For 7 crystals that contain oxygen, the static permittivity, formation energy and maximum zone-centre phonon frequency without LO shift were calculated with r2SCAN in the unnamed plane-wave code. The values are given below. The mean atomic mass requires no calculation beyond the formula.

```
crystal             static relative permittivity  formation energy (eV/atom)  max. phonon at Γ, no LO shift (cm⁻¹)  mean atomic mass (u)
BaTiO3 (R3m)                               38.97                       −3.41                                 540.9                  46.6
La4TeSO4 (Cmmm)                            39.34                       −3.33                                 537.2                  77.9
LuNbSiGeO8 (I-4m2)                         15.49                       −2.85                                1043.1                  41.4
NaTaO2 (P6_3/mmc)                          10.19                       −2.44                                 675.2                  59.0
ZnSiO3 (Imm2)                              12.30                       −2.29                                 904.4                  28.3
Ca2AsH3O6 (P-62m)                          26.94                       −1.76                                3865.1                  21.2
ZnGeO3 (R3c)                               17.95                       −1.69                                 750.9                  37.2
```

Where the mean atomic mass is higher, the formation energy is mostly lower. La4TeSO4 and BaTiO3 run against this. La4TeSO4 has the higher mean atomic mass (77.9 u against 46.6 u), but its formation energy, −3.33 eV/atom, is higher than the −3.41 eV/atom of BaTiO3. Of all entries, the formation energy is highest for ZnGeO3, at −1.69 eV/atom, and lowest for BaTiO3, at −3.41 eV/atom.

Calculations of this kind do not show whether all of these crystals can be made. Some of them exist only on paper.